This data set contains 12 crystals of three elements. For each, VASP with r2SCAN provides the calculated density and mean nearest-neighbour distance.

| crystal | structure | density (g/cm³) | mean nearest-neighbour distance (Å) |
|---|---|---|---|
| VZnO3 | Cmcm | 3.901 | 1.822 |
| Zn4CdO5 | R3m | 5.942 | 1.983 |
| ZrHf3O8 | Immm | 8.343 | 2.081 |
| Zr5TiN6 | P-6m2 | 6.974 | 2.263 |
| SiSnSe4 | I-4 | 4.339 | 2.325 |
| Zn2CdS3 | Imm2 | 4.403 | 2.365 |
| SiGe10Sn | Pm | 5.140 | 2.450 |
| LaNbC2 | P4/mmm | 7.100 | 2.459 |
| CdSnP2 | Amm2 | 4.717 | 2.506 |
| Ti5V3Cr16 | P-43m | 6.615 | 2.515 |
| Ag5PdSn2 | Pmm2 | 10.031 | 2.877 |
| Ca2TeSe | R-3m | 4.061 | 3.051 |

In these data, the mean nearest-neighbour distance does not follow the density in any clear way.